**Calculated values of electron affinity, ionisation energy and band gap: films with (010) faces**

Listed here are 15 films with (010) faces together with their electron affinity, ionisation energy and band gap, as calculated in GPAW 26.7.0 at the WC level. The crystal structures were relaxed beforehand with PBE.

<table>
<tr><th>crystal</th><th>crystal structure</th><th>film</th><th>electron affinity (eV)</th><th>ionisation energy (eV)</th><th>band gap (eV)</th></tr>
<tr><td>Si2GeN4(010)</td><td>P2_1/m</td><td>7.5 Å</td><td>4.933</td><td>5.86</td><td>0.925</td></tr>
<tr><td>Ge2N2O(010)</td><td>Cmc2_1</td><td>8.8 Å</td><td>4.819</td><td>6.52</td><td>1.700</td></tr>
<tr><td>TeO2(010)</td><td>P2_12_12_1</td><td>10.2 Å</td><td>2.969</td><td>5.83</td><td>2.862</td></tr>
<tr><td>GeSnN2(010)</td><td>Ima2</td><td>11.7 Å</td><td>3.890</td><td>4.52</td><td>0.627</td></tr>
<tr><td>BiSbTe2Se(010)</td><td>Cm</td><td>8.5 Å</td><td>3.949</td><td>4.85</td><td>0.899</td></tr>
<tr><td>Ga5AsP4(010)</td><td>Cm</td><td>5.9 Å</td><td>4.939</td><td>5.37</td><td>0.429</td></tr>
<tr><td>Ta2O5(010)</td><td>Cmmm</td><td>13.1 Å</td><td>4.765</td><td>5.67</td><td>0.905</td></tr>
<tr><td>MgZn2CdTe4(010)</td><td>Cm</td><td>6.7 Å</td><td>3.585</td><td>5.39</td><td>1.804</td></tr>
<tr><td>Ge2Sb2Te5(010)</td><td>Cm</td><td>12.2 Å</td><td>3.979</td><td>4.52</td><td>0.543</td></tr>
<tr><td>Ga3InAs4(010)</td><td>Cm</td><td>10.4 Å</td><td>4.159</td><td>5.06</td><td>0.906</td></tr>
<tr><td>TaNO(010)</td><td>P2_1/c</td><td>10.1 Å</td><td>2.532</td><td>3.26</td><td>0.731</td></tr>
<tr><td>Pb2O3(010)</td><td>P2_1/c</td><td>11.5 Å</td><td>4.235</td><td>5.11</td><td>0.872</td></tr>
<tr><td>Al3AsP2(010)</td><td>Imm2</td><td>11.8 Å</td><td>4.477</td><td>5.49</td><td>1.008</td></tr>
<tr><td>HfTiO4(010)</td><td>P2_1/c</td><td>9.5 Å</td><td>4.817</td><td>7.62</td><td>2.807</td></tr>
<tr><td>GeO2(010)</td><td>Pbcn</td><td>10.8 Å</td><td>6.505</td><td>7.63</td><td>1.121</td></tr>
</table>

- The largest electron affinity here belongs to GeO2(010) (6.505 eV), and the smallest to TaNO(010) (2.532 eV).
- Crystals with a higher ionisation energy generally have a larger electron affinity as well, though not without exception.
- Compare TeO2(010) and Ga3InAs4(010): the ionisation energy is higher for TeO2(010) (5.83 eV as opposed to 5.06 eV), yet the electron affinity of TeO2(010) is smaller, at 2.969 eV against 4.159 eV.
- Among the 4 crystals that contain tellurium, the electron affinity averages 3.620 eV. Among the remaining crystals it averages 4.552 eV.
- Although the ionisation energy is nearly equal for HfTiO4(010) and GeO2(010) (7.62 eV against 7.63 eV), their electron affinity differs markedly: 4.817 eV against 6.505 eV.